Results for point defects in crystals that contain cadmium: maximum shift of a host atom, defect formation energy and maximum gap near the Fermi level

This table holds maximum shift of a host atom, defect formation energy and maximum gap near the Fermi level of 9 point defects in crystals that contain cadmium, each computed with r2SCAN using VASP.

```
crystal     crystal structure                                             defect  max. shift of a host atom (Å)  defect formation energy (eV)  max. gap near the Fermi level (eV)
Mg4CdS5                   R3m          S vacancy (site 4 of 5), cell of 29 atoms                          0.799                         4.037                                 2.8
Cd5HgS6                  P3m1  Hg-on-Cd antisite (site 3 of 5), cell of 36 atoms                          0.032                         1.224                                 1.0
MgZn3CdSe5               Imm2  Cd-on-Zn antisite (site 2 of 3), cell of 30 atoms                          0.172                         0.221                                 1.8
Zn2Cd2Se3S                 Pm   S-on-Se antisite (site 3 of 3), cell of 32 atoms                          0.092                        -0.059                                 1.4
CdHgSeS                   R3m                 S-on-Se antisite, cell of 28 atoms                          0.088                        -0.058                                 0.2
ZnCd5Se4S2               P3m1   Se-on-S antisite (site 1 of 2), cell of 36 atoms                          0.104                         0.103                                 1.2
ZnCd2SeS2               I-4m2                       Se vacancy, cell of 29 atoms                          0.510                         2.748                                 1.5
MgCd3Se2S2               Cmm2                  Cd interstitial, cell of 33 atoms                          0.384                         2.778                                 1.2
ZnCd3Se4                P-43m                  Zn interstitial, cell of 33 atoms                          0.164                         2.113                                 0.9
```

The S vacancy in Mg4CdS5 has the largest maximum gap near the Fermi level (2.8 eV), the S-on-Se antisite in CdHgSeS the smallest (0.2 eV). Crystals with a larger maximum gap near the Fermi level mostly have a larger maximum shift of a host atom. The S-on-Se antisite in Zn2Cd2Se3S and the Zn interstitial in ZnCd3Se4 run against this: the S-on-Se antisite in Zn2Cd2Se3S has the larger maximum gap near the Fermi level (1.4 eV against 0.9 eV), yet its maximum shift of a host atom is smaller, 0.092 Å against 0.164 Å. Averaged over the 3 crystals that contain magnesium, the maximum gap near the Fermi level is 1.9 eV, against 1.0 eV for the remaining ones.

All defects are taken as neutral. Energies refer to exchange of atoms with the pure elements.